**Calculation of surface energy and work function for films with (110) faces**

For 13 films with (110) faces, the surface energy and work function were calculated with PBEsol using GPAW 26.7.0, and the values are given below.

| crystal | crystal structure | film | surface energy (J/m²) | work function (eV) |
|---|---|---|---|---|
| WMo(110) | CsCl type | 4.4 Å | 3.212 | 4.6 |
| TaRe2(110) | I4/mmm | 4.5 Å | 2.884 | 4.6 |
| TaCo2Mo(110) | Pmmm | 8.6 Å | 2.830 | 4.9 |
| AlFe2Co(110) | P4/mmm | 7.7 Å | 2.357 | 4.7 |
| AlFeCoNi(110) | P4mm | 8.1 Å | 1.998 | 4.8 |
| InFeCo2(110) | Heusler | 4.2 Å | 1.742 | 4.6 |
| Zr2CO(110) | P4/mmm | 4.6 Å | 1.712 | 2.6 |
| ScInCu2(110) | Heusler | 8.9 Å | 1.518 | 4.1 |
| MgZrGaRu(110) | F-43m | 9.1 Å | 1.424 | 3.6 |
| LuS(110) | rock salt | 9.4 Å | 1.232 | 3.3 |
| LiPd2Bi(110) | P4/mmm | 4.8 Å | 0.445 | 3.9 |
| GeBiTe2(110) | P2/m | 12.3 Å | 0.096 | 4.1 |
| Cs(110) | fcc | 8.1 Å | 0.083 | 2.0 |

A tendency is seen for the surface energy to rise with the work function: a larger work function mostly goes with a higher surface energy. One exception is given by GeBiTe2(110), whose work function (4.1 eV) is larger than that of Zr2CO(110) (2.6 eV) while its surface energy (0.096 J/m²) is lower than that of Zr2CO(110) (1.712 J/m²). Of all entries, WMo(110) has the highest surface energy, at 3.212 J/m², while Cs(110) has the lowest, at 0.083 J/m².